# Films that contain silver: mean nearest-neighbour distance and work function

Below are mean nearest-neighbour distance and work function of 15 films that contain silver. The values come from PBEsol calculations run in Quantum ESPRESSO.

```
crystal          crystal structure                     film  mean nearest-neighbour distance (Å)  work function (eV)
CoAg(11-20)                WC type                    5.3 Å                                 2.40                 4.4
AlNiCuAg(110)                 P4mm                    8.2 Å                                 2.46                 4.6
Al2NiAg(11-20)                R-3m                    4.2 Å                                 2.51                 4.5
Cu2Ag(0001)                      –   7 Å, Cu at the surface                                 2.66                 4.6
Cu2Ag2PdSn(001)                  –  13 Å, Pd at the surface                                 2.66                 4.9
CuAg2Sn(010)                P2_1/m                    6.8 Å                                 2.73                 4.6
LiAg(110)                CsCl type                    4.4 Å                                 2.73                 3.5
AgAu(11-20)                WC type                    5.7 Å                                 2.74                 4.7
InAgAu(11-20)                  R3m                    4.7 Å                                 2.74                 4.7
Al3Ag2(001)                      –  10 Å, Ag at the surface                                 2.75                 4.4
CaZnAg(001)                   C2/m                   15.9 Å                                 2.76                 3.0
ScAlAg2(110)               Heusler                    9.2 Å                                 2.77                 4.1
InAg(11-20)                   P3m1                    9.4 Å                                 2.78                 4.0
ScAg(110)                CsCl type                    9.6 Å                                 2.83                 3.7
AgAu3(111)              Cu3Au type                    7.0 Å                                 2.87                 5.2
```

The table gives no clear connection between mean nearest-neighbour distance and work function. With mean nearest-neighbour distance of 2.73 Å and 2.74 Å, LiAg(110) and InAgAu(11-20) are near twins in that respect. In work function they differ: 3.5 eV and 4.7 eV.